# Computed maximum zone-centre phonon frequency without LO shift, minimum optical phonon frequency and band gap of selected crystals that contain sodium

This table lists the maximum zone-centre phonon frequency without LO shift, minimum optical phonon frequency and band gap of 13 crystals that contain sodium, calculated with vdW-DF-cx in SIESTA.

```
crystal              max. phonon at Γ, no LO shift (cm⁻¹)  min. optical phonon at Γ (cm⁻¹)  band gap (eV)
NaLi2P (Heusler)                                   362.69                           196.67            1.4
NaCrS2 (R-3m)                                      324.79                           166.21            1.0
NaLi2As (Heusler)                                  328.10                           143.62            1.2
NaPt2 (cubic Laves)                                241.38                            75.19            0.0
Na2MgCd (P6_3/mmc)                                 213.82                            58.22            0.0
KNaAl2Te4 (I422)                                   340.71                            53.28            1.5
NaAu2 (cubic Laves)                                223.83                            49.69            0.0
Na3Sb (P6_3/mmc)                                   205.96                            49.29            0.4
NaPb3 (Cu3Au type)                                 142.33                            48.43            0.0
NaAg2 (cubic Laves)                                233.30                            48.25            0.0
NaNbSe2 (P6_3/mmc)                                 312.55                            39.48            0.6
Na2MgHg (P6_3/mmc)                                 239.72                            16.19            0.0
NaTaS3 (R3c)                                       480.82                           −43.68            0.9
```

The maximum zone-centre phonon frequency without LO shift ranges from 142.33 cm⁻¹ for NaPb3 to 480.82 cm⁻¹ for NaTaS3. A higher maximum zone-centre phonon frequency without LO shift goes, for most of the crystals, with a larger band gap. One case that departs from this is NaPt2, whose maximum zone-centre phonon frequency without LO shift of 241.38 cm⁻¹ exceeds the 205.96 cm⁻¹ of Na3Sb, while its band gap of 0.0 eV is smaller than the 0.4 eV of Na3Sb. NaTaS3 and NaLi2As also do not follow the tendency. The maximum zone-centre phonon frequency without LO shift of NaTaS3 is 480.82 cm⁻¹ and that of NaLi2As is 328.10 cm⁻¹, so NaTaS3 has the higher maximum zone-centre phonon frequency without LO shift. Its band gap, however, is 0.9 eV, which is smaller than the 1.2 eV of NaLi2As. Phonon frequencies are listed with imaginary values shown as negative numbers. Any such value means that the structure, as given, is not stable.